## Summary of defect formation energy and density of states near the Fermi level for point defects in crystals that contain titanium

This memo covers 8 point defects in crystals that contain titanium. Their defect formation energy and density of states near the Fermi level were calculated with VASP using PBEsol, and the results are tabulated below.

| crystal | crystal structure | defect | defect formation energy (eV) | DOS within 0.4 eV of the Fermi level (states/eV per atom) |
|---|---|---|---|---|
| TiTaC | Imma | Ta vacancy, cell of 23 atoms | 4.27 | 0.6 |
| TiNbCN | I-4m2 | N vacancy (next to 2 Nb and 4 Ti), cell of 31 atoms | 2.44 | 0.4 |
| HfTiN2 | P2/m | N vacancy (site 2 of 4), cell of 23 atoms | 3.27 | 0.4 |
| Ti2N | I4_1/amd | Ti vacancy, cell of 29 atoms | 4.11 | 0.6 |
| TiWMoC2 | R3m | C vacancy (next to 3 Mo and 3 W), cell of 34 atoms | −0.78 | 0.5 |
| TiTaSi4 | Amm2 | Si vacancy (site 4 of 4), cell of 29 atoms | 0.41 | 0.3 |
| Li3Ti8O16 | P-4m2 | O vacancy (site 2 of 4), cell of 26 atoms | 5.80 | 0.4 |
| Ti5Te4 | I4/m | Te vacancy, cell of 26 atoms | 2.15 | 0.9 |

The density of states near the Fermi level ranges from 0.3 states/eV per atom for the Si vacancy in TiTaSi4 to 0.9 states/eV per atom for the Te vacancy in Ti5Te4. The density of states near the Fermi level and the defect formation energy do not appear to be related in any consistent way here.

The defects carry no charge, and the energies quoted assume atoms are exchanged with the pure elements.